# A survey of formation energy and volume per atom in crystals of three elements

Listed below are 11 crystals of three elements together with their formation energy and volume per atom, as calculated with LDA in VASP 6.6.1. Unlike the other columns, the mean atomic mass is not calculated but read off from the formula.

```json
[
  {"crystal": "Ta2CdMo", "structure": "Heusler", "formation energy (eV/atom)": 0.273, "volume per atom (Å³)": 17.0, "mean atomic mass (u)": 142.6},
  {"crystal": "Pt8Si5Ge3", "structure": "Pm", "formation energy (eV/atom)": -0.648, "volume per atom (Å³)": 15.2, "mean atomic mass (u)": 119.9},
  {"crystal": "Nb3Al2W3", "structure": "Pmm2", "formation energy (eV/atom)": -0.147, "volume per atom (Å³)": 15.8, "mean atomic mass (u)": 110.5},
  {"crystal": "Ta4Al11Rh", "structure": "C222", "formation energy (eV/atom)": -0.345, "volume per atom (Å³)": 15.2, "mean atomic mass (u)": 70.2},
  {"crystal": "TaNb2N3", "structure": "Immm", "formation energy (eV/atom)": -1.389, "volume per atom (Å³)": 10.4, "mean atomic mass (u)": 68.1},
  {"crystal": "W3MoO12", "structure": "I4mm", "formation energy (eV/atom)": -2.433, "volume per atom (Å³)": 13.7, "mean atomic mass (u)": 52.5},
  {"crystal": "MgZn2S3", "structure": "P3m1", "formation energy (eV/atom)": -1.086, "volume per atom (Å³)": 19.7, "mean atomic mass (u)": 41.9},
  {"crystal": "ZrTi3N4", "structure": "Pm-3m", "formation energy (eV/atom)": -2.104, "volume per atom (Å³)": 9.9, "mean atomic mass (u)": 36.4},
  {"crystal": "YAlO3", "structure": "R32", "formation energy (eV/atom)": -3.541, "volume per atom (Å³)": 11.0, "mean atomic mass (u)": 32.8},
  {"crystal": "ZrSiO4", "structure": "I4_1md", "formation energy (eV/atom)": -3.306, "volume per atom (Å³)": 10.1, "mean atomic mass (u)": 30.6},
  {"crystal": "Si2CN", "structure": "R-3m", "formation energy (eV/atom)": 0.073, "volume per atom (Å³)": 8.6, "mean atomic mass (u)": 20.5}
]
```

In this set, no crystal exceeds MgZn2S3 in volume per atom (19.7 Å³), and none falls below Si2CN (8.6 Å³). As a rule, crystals with a larger volume per atom also tend to have a higher mean atomic mass, though the tendency is not strict. Compare MgZn2S3 with Pt8Si5Ge3. Although MgZn2S3 has the larger volume per atom (19.7 Å³ versus 15.2 Å³), its mean atomic mass of 41.9 u is lower than that of Pt8Si5Ge3, which is 119.9 u. A useful split is between the 3 crystals that contain nitrogen and the others. The mean volume per atom is 9.6 Å³ for the former and 14.7 Å³ for the latter.